## A survey of minimum optical phonon frequency and elastic constant C12 in crystals that contain scandium

Calculations with PET-MAD-S 1.6 in UPET 0.3.1 supplied the minimum optical phonon frequency and elastic constant C12 for the 10 crystals that contain scandium listed here.

| crystal | structure | min. optical phonon at Γ (cm⁻¹) | C12 (GPa) |
|---|---|---|---|
| Sc3InN4 | Pm-3m | 170.1 | 112 |
| YSc3N | Pm-3m | 155.5 | 76 |
| ScAl2GaN4 | P4mm | 151.6 | 46 |
| ScF3 | ReO3 type | 136.6 | 20 |
| Sc2Nb2CN3 | R-3m | 123.5 | 150 |
| ScAl2B3N6 | P31m | 96.0 | 323 |
| Sc4GaN5 | I4/m | 71.6 | 123 |
| MgScS2I | I-4m2 | 60.3 | 38 |
| ScIrAs | P-62m | 46.4 | 105 |
| ScZn3B | Pm-3m | -172.0 | 88 |

Knowing the minimum optical phonon frequency of one of these crystals says little about its elastic constant C12.

A negative entry among the phonon frequencies above should be read as an imaginary frequency. Such a frequency shows that the crystal is not stable in the arrangement considered here.